The following table gathers 7 crystals with the hcp structure, together with their lattice parameter c, bulk modulus and Young's modulus as calculated at the PBE level in Quantum ESPRESSO.

```
crystal,c (Å),bulk modulus (GPa),Young's modulus (GPa)
Be,3.57,125,332
Co,4.04,213,267
Tc,4.40,301,367
Pd,4.64,168,100
Ti,4.65,113,120
Au,4.87,140,67
Mg,5.13,36,49
```

As for the lattice parameter c, the two ends of the range are marked by Mg with 5.13 Å and by Be with 3.57 Å. If you plot the lattice parameter c against the Young's modulus, most points follow a falling trend, so a higher Young's modulus usually means a smaller lattice parameter c. Contrary to this tendency, Tc has a higher Young's modulus than Be (367 GPa against 332 GPa), while its lattice parameter c is larger (4.40 Å against 3.57 Å).